**Results for point defects in crystals that contain iodine: gap between filled and empty levels and maximum atomic spin moment**

Using GPAW at the HSE06@PBE level, the gap between filled and empty levels and maximum atomic spin moment were computed for 9 point defects in crystals that contain iodine, and the table below reports them. Structural relaxation was carried out earlier with PBEsol, and the relaxed structures served as input for these calculations.

```
crystal       crystal structure                                              defect  gap between filled and empty levels (eV)  max. spin moment of an atom (μB)
NaI                   rock salt                         I vacancy, cell of 31 atoms                                      0.46                             0.011
Na3LiI4                   P-43m                          Cd-doped, cell of 32 atoms                                      0.75                             0.192
CsI3                       Pnma                          Se-doped, cell of 32 atoms                                      0.88                             0.147
Na3Ca2LiI2N2               Fmmm                          Sb-doped, cell of 30 atoms                                      1.13                             0.156
KNaI2                      R-3m                          Te-doped, cell of 28 atoms                                      1.14                             0.323
KI                         Immm  6.25% Te, −2.25% biaxial strain in the (110) plane                                      1.20                             0.335
Rb2ICl                   P4/mmm                           S-doped, cell of 32 atoms                                      1.59                             0.392
LiIO3                      P6_3                                             16.7% N                                      1.69                             0.282
RbCdH2I3O                    Cc                           N-doped, cell of 32 atoms                                      3.00                             0.278
```

As a broad tendency, the crystals with a larger gap between filled and empty levels are also the ones with a larger maximum atomic spin moment, though not in every case. One exception is N-doped RbCdH2I3O compared with KI with 6.25% Te. Although the gap between filled and empty levels of N-doped RbCdH2I3O is larger, at 3.00 eV against 1.20 eV, its maximum atomic spin moment of 0.278 μB is smaller than the 0.335 μB of KI with 6.25% Te. A similar gap between filled and empty levels, 1.13 eV for Sb-doped Na3Ca2LiI2N2 and 1.14 eV for Te-doped KNaI2, does not lead to a similar maximum atomic spin moment here: the values are 0.156 μB and 0.323 μB.